Table of substitution energy, change in volume per atom and distance to the site's neighbours: gold-doped crystals

Here are the substitution energy, change in volume per atom and distance to the site's neighbours of 13 gold-doped crystals. None of these values is taken from experiment: each comes from my own PBEsol calculation in VASP 6.6.1.

| crystal | crystal structure | defect | substitution energy (eV) | change in volume (%) | mean distance to neighbours (Å) |
|---|---|---|---|---|---|
| Mg2SiGeO6 | R3 | Au-doped, cell of 40 atoms | 8.3 | 2.8 | 2.26 |
| MgO | rock salt | Au-doped, cell of 32 atoms | 7.8 | 3.6 | 2.26 |
| MgSiN2 | R-3m | Au-doped, cell of 28 atoms | 6.7 | 3.8 | 2.27 |
| MgZnCdO3 | P2_1/m | Au-doped, cell of 24 atoms | 3.1 | 0.3 | 2.37 |
| CdS | rock salt | Au-doped, cell of 32 atoms | 1.6 | 0.2 | 2.64 |
| Nb3Ir | Pm-3n | Au-doped, cell of 32 atoms | 1.2 | 0.4 | 2.90 |
| Ga5Pd | I4/mcm | Au-doped, cell of 24 atoms | 1.2 | 1.7 | 2.71 |
| PtRhW6 | P4/mmm | Au-doped, cell of 32 atoms | 1.2 | 0.3 | 2.81 |
| HgCdTe2 | P3m1 | Au-doped, cell of 36 atoms | 0.7 | -1.1 | 2.70 |
| Al2CuIr | P6_3mc | Au-doped, cell of 32 atoms | 0.6 | 0.7 | 2.68 |
| Zr2Rh | I4/mcm | Au-doped, cell of 24 atoms | 0.3 | 0.8 | 2.83 |
| NiCu6Pt | P4/mmm | Au-doped, cell of 32 atoms | 0.2 | 0.5 | 2.61 |
| HgPt3 | Cu3Au type | Au-doped, cell of 32 atoms | 0.1 | -0.5 | 2.81 |

Crystals with a larger distance to the site's neighbours mostly have a lower substitution energy. One counterexample is Au-doped Nb3Ir compared with Au-doped NiCu6Pt. Its distance to the site's neighbours is larger (2.90 Å versus 2.61 Å), while its substitution energy is higher (1.2 eV versus 0.2 eV). The 4 crystals that contain magnesium have a mean substitution energy of 6.5 eV. For the others the mean is 0.8 eV. Among these crystals, the substitution energy of Au-doped Mg2SiGeO6 is highest, at 8.3 eV, while that of Au-doped HgPt3 is lowest, at 0.1 eV. All defects here are neutral. Their energies refer to atoms exchanged with the pure elements.